Maximum gap near the Fermi level, distance to the site's neighbours and change in volume per atom across point defects in crystals that contain gallium, calculated values

This memo covers 9 point defects in crystals that contain gallium. For each one the table gives the maximum gap near the Fermi level, distance to the site's neighbours and change in volume per atom, calculated with PBE+D3(BJ) in GPAW.

```
crystal   crystal structure                                            defect  max. gap near the Fermi level (eV)  mean distance to neighbours (Å)  change in volume (%)
Ga4SeS3                P3m1                        Br-doped, cell of 32 atoms                                0.86                           2.6954                  1.30
GaInS2                  R3m                        Pb-doped, cell of 28 atoms                                0.84                           2.9955                  3.30
Ga4Se3S                  Pm                         I-doped, cell of 32 atoms                                0.83                           2.7913                  1.63
Ga2SeS                 P3m1                                          12.5% Zn                                0.69                           2.4018                 -1.03
GaP             zinc blende                                          12.5% Ge                                0.51                           2.4070                  0.85
LiGaS2                  R3m                                          12.5% Br                                0.49                           2.6784                  6.73
Ga3Te2Se               C2/m                        Ge-doped, cell of 36 atoms                                0.48                           2.6179                  0.67
Ga2TeSe                 R3m  7.69% Cl, −1% biaxial strain in the (0001) plane                                0.44                           2.6030                 -0.30
Ga2InSe3               P3m1                         I-doped, cell of 36 atoms                                0.38                           2.8351                  1.83
```

I find the largest change in volume per atom for LiGaS2 with 12.5% Br, 6.73 %, and the smallest change in volume per atom for Ga2SeS with 12.5% Zn, -1.03 %. In general, a larger change in volume per atom goes with a larger distance to the site's neighbours in this set, with some exceptions. I find that LiGaS2 with 12.5% Br and I-doped Ga4Se3S break the tendency. LiGaS2 with 12.5% Br has the larger change in volume per atom (6.73 % to 1.63 %), while its distance to the site's neighbours, 2.6784 Å, is smaller than that of I-doped Ga4Se3S, 2.7913 Å. Taking only the 6 crystals that contain selenium, I get a mean change in volume per atom of 0.68 %, compared with 3.63 % for all other entries.